The table lists the volume per atom, minimum direct gap and lattice parameter c of 6 crystals of space group I-42d that contain tellurium, calculated with r2SCAN+D3(BJ) in the unnamed code.

\begin{tabular}{lrrr}
\hline
crystal & volume per atom (Å³) & minimum direct gap (eV) & c (Å) \\
\hline
Sc2GeTe & 31.53 & 0.7 & 12.692 \\
Lu2GeTe & 34.97 & 0.6 & 13.180 \\
AlAgTe2 & 30.17 & 1.8 & 12.020 \\
In2GeTe & 32.25 & 0.3 & 12.752 \\
AgInTe2 & 33.47 & 0.6 & 12.756 \\
MgHgTe2 & 33.96 & 1.3 & 13.023 \\
\hline
\end{tabular}

Every crystal holds the same rank in volume per atom as in lattice parameter c. The lattice parameter c is largest for Lu2GeTe, at 13.180 Å, and smallest for AlAgTe2, at 12.020 Å.